Table of gap between filled and empty levels and substitution energy for point defects in crystals that contain barium

This section records the gap between filled and empty levels and substitution energy calculated for 10 point defects in crystals that contain barium. All values came from r2SCAN calculations carried out in the unnamed plane-wave code.

```
crystal    crystal structure                      defect  gap between filled and empty levels (eV)  substitution energy (eV)
Ba2SnO4               I4/mmm  Si-doped, cell of 35 atoms                                      3.27                      −1.9
Ba3ZnN2O              P4/mmm  As-doped, cell of 28 atoms                                      0.99                      −0.2
BaO                NiAs type  Ca-doped, cell of 36 atoms                                      2.92                      −0.1
BaCu2O2             I4_1/amd  Co-doped, cell of 30 atoms                                      1.02                       0.3
Ba2LaRuO6                R-3  Cl-doped, cell of 30 atoms                                      0.00                       1.4
Ba2MgAs2              Cmc2_1  Rb-doped, cell of 30 atoms                                      0.00                       2.5
BaSrZr2O6              I-42m  Ta-doped, cell of 40 atoms                                      0.00                       2.5
BaCaTi2O6               Amm2  Pb-doped, cell of 40 atoms                                      2.66                       4.3
Ba3Nb2O8                R-3m  Ge-doped, cell of 26 atoms                                      0.00                       6.1
Ba2ZrTiO6               Amm2  Ga-doped, cell of 40 atoms                                      0.00                       6.4
```

Crystals with a larger gap between filled and empty levels tended to have a lower substitution energy. Compared with Cl-doped Ba2LaRuO6, Pb-doped BaCaTi2O6 had a larger gap between filled and empty levels, 2.66 eV against 0.00 eV, and yet a higher substitution energy, 4.3 eV against 1.4 eV, contrary to the tendency. Each defect was neutral, and its energy was defined for atoms exchanged with the pure elements.